## Calculated elastic constant C11, density and shear modulus for a set of crystals that contain potassium

The table below lists the elastic constant C11, density and shear modulus of 8 crystals that contain potassium. All values were calculated with MACE-MPA-0+D3(BJ) in MACE 0.3.16.

```
crystal,structure,C11 (GPa),density (g/cm³),shear modulus (GPa)
K2PtI4,P4/mmm,26.4,4.46,7
K4NiPtH4,P4/mmm,28.7,3.51,9
K4IrO4,I4/m,63.9,4.23,14
KGdTeSe,R3m,67.0,5.27,21
KF,rock salt,69.9,2.52,18
KYS2,R-3m,94.2,3.16,30
K3TaSb2O9,P-3m1,302.2,5.93,111
KYSi2O6,I-42m,497.1,4.95,161
```

The elastic constant C11 ranges from 26.4 GPa for K2PtI4 to 497.1 GPa for KYSi2O6. The elastic constant C11 and the shear modulus vary largely in the same direction: a higher elastic constant C11 usually coincides with a higher shear modulus. A counterexample is provided by KF and KGdTeSe. With an elastic constant C11 of 69.9 GPa, KF exceeds the 67.0 GPa of KGdTeSe in this respect, yet its shear modulus is lower: 18 GPa, as opposed to 21 GPa for KGdTeSe.